For this exercise we calculated the band gap and formation energy of 15 crystals that contain sodium with r2SCAN, using GPAW, and collected the results in the table. The column with the mean atomic mass comes straight from the formula, not from the calculations.

```
crystal     structure  mean atomic mass (u)  band gap (eV)  formation energy (eV/atom)
Na2PtSi2        P-3m1                 59.45           0.00                       0.038
NaLiSiH6        F-43m                  7.12           2.13                      −0.131
NaPb             R-3m                115.09           0.00                      −0.152
NaAlSi         P4/nmm                 26.02           0.00                      −0.152
NaBi           P4/mmm                115.98           0.00                      −0.378
NaCu4Se4        P-3m1                 65.90           0.00                      −0.390
NaCdSb         P4/nmm                 85.72           0.47                      −0.425
KNa5Sb2          P3m1                 49.70           0.87                      −0.560
KNaAg4S3           Cm                 65.53           0.21                      −0.562
NaPSe2           C2/m                 52.98           0.74                      −0.579
NaBiTe2          Fdd2                121.79           1.09                      −0.611
Na2MgZnAs2      P-4m2                 47.58           1.08                      −0.675
Na2Hf3Cl8         R3m                 66.54           0.56                      −1.757
NaNbO3           Cmcm                 32.78           2.25                      −2.752
NaLaTi2O6      P4/mmm                 35.36           2.42                      −3.311
```

Compare the formation energy with the band gap: where the first is higher, the second is usually smaller. The tendency does not hold for NaLiSiH6 and KNaAg4S3. The formation energy of NaLiSiH6 is higher, −0.131 eV/atom against −0.562 eV/atom, but its band gap, 2.13 eV, is larger than that of KNaAg4S3, 0.21 eV.